Minimum optical phonon frequency and Debye temperature of crystals of space group P3m1

The following table contains calculated minimum optical phonon frequency and Debye temperature for 15 crystals of space group P3m1. The calculations used PET-OMAD-S as implemented in UPET.

| crystal | min. optical phonon at Γ (cm⁻¹) | elastic Debye temperature (K) |
|---|---|---|
| HfTiWC3 | 101.0 | 585 |
| ZrGeC2 | 106.3 | 411 |
| TiNb2Mo3N6 | 90.5 | 735 |
| HfTiMoN3 | 107.2 | 428 |
| InCuAg2 | 53.5 | 216 |
| SiGe4Sn | 40.9 | 291 |
| HfTaVN3 | 105.5 | 470 |
| TiMo3CN3 | 119.6 | 754 |
| HfTi2SiC4 | 62.6 | 390 |
| AlB2PN2 | 204.1 | 973 |
| Zn3Be2Hg3S8 | 19.5 | 270 |
| Cd3Hg3SeS5 | 16.9 | 171 |
| AlIn3Sb3P | 28.9 | 219 |
| Ga2InBi2Sb | 23.0 | 169 |
| TaWN | 82.6 | 336 |

The table shows a tendency for the Debye temperature to rise with the minimum optical phonon frequency. Contrary to this tendency, the Debye temperature of ZrGeC2 (411 K) is lower than that of TiNb2Mo3N6 (735 K), even though the minimum optical phonon frequency of ZrGeC2 (106.3 cm⁻¹) is higher than that of TiNb2Mo3N6 (90.5 cm⁻¹). In addition, HfTiMoN3 has a higher minimum optical phonon frequency than HfTiWC3 (107.2 cm⁻¹ and 101.0 cm⁻¹, respectively) but a lower Debye temperature (428 K and 585 K, respectively), which constitutes a further exception. For the 6 crystals that contain nitrogen, the minimum optical phonon frequency averages 118.2 cm⁻¹. The remaining crystals average 50.3 cm⁻¹.